This table presents the maximum atomic spin moment, gap between filled and empty levels and defect formation energy of 18 silicon vacancies. The values were computed with PBE using CP2K.

```
crystal,crystal structure,defect,max. spin moment of an atom (μB),gap between filled and empty levels (eV),defect formation energy (eV)
Si3N4,P31c,"Si vacancy (site 2 of 2), cell of 27 atoms",1.0,0.00,10.96
Si13Ge3,Cm,"Si vacancy (site 2 of 13), cell of 31 atoms",0.0,0.00,2.97
Si5GeN8,I-4,"Si vacancy (site 1 of 2), cell of 27 atoms",0.7,0.00,9.45
Si2SnC3,Cm,"Si vacancy (site 1 of 4), cell of 23 atoms",0.0,0.00,6.33
TiSiO4,Cmmm,"Si vacancy, −2% biaxial strain in the (001) plane, cell of 23 atoms",1.0,0.00,11.94
Si7Sn5,P3m1,"Si vacancy (site 2 of 7), cell of 35 atoms",0.0,0.00,1.68
SiC,P6_3mc,"Si vacancy (site 1 of 2), cell of 31 atoms",0.0,0.00,6.38
Si5SnC6,P31m,"Si vacancy (site 1 of 2), cell of 35 atoms",0.7,0.00,7.72
Si2GeN4,I-42d,"Si vacancy, cell of 27 atoms",0.7,0.07,9.90
Si3Ge3N8,C2,"Si vacancy (site 1 of 2), cell of 27 atoms",0.8,0.16,9.75
SiO2,P6_322,"Si vacancy, cell of 35 atoms",1.0,0.17,7.43
Si2N2O,Cmc2_1,"Si vacancy, cell of 29 atoms",1.0,0.38,12.01
In2Si2O7,C2/m,"Si vacancy, cell of 32 atoms",1.1,0.42,14.36
Hf2SiSnO8,I-4m2,"Si vacancy, cell of 47 atoms",0.8,0.49,12.98
ZrHfSi2O8,I-4,"Si vacancy (site 1 of 2), cell of 23 atoms",0.8,0.64,13.06
Lu2TaNbSi4O16,P-4m2,"Si vacancy (site 1 of 3), cell of 23 atoms",1.0,0.71,10.00
SnSiO4,P2_1,"Si vacancy, cell of 23 atoms",1.1,1.03,14.15
SiGeO4,C222_1,"Si vacancy, cell of 23 atoms",1.0,1.18,14.00
```

For the 9 crystals that contain oxygen, the gap between filled and empty levels averages 0.56 eV. The other crystals have a mean value of 0.03 eV. As a rule, those crystals whose gap between filled and empty levels is larger also have a defect formation energy that is higher. Not every pair follows the trend. The Si vacancy in SiO2, whose gap between filled and empty levels is larger than that of the Si vacancy in TiSiO4 (0.17 eV versus 0.00 eV), has a defect formation energy of 7.43 eV, which is lower than the 11.94 eV found for the Si vacancy in TiSiO4.

The defects are neutral, and their energies refer to atoms exchanged with the pure elements.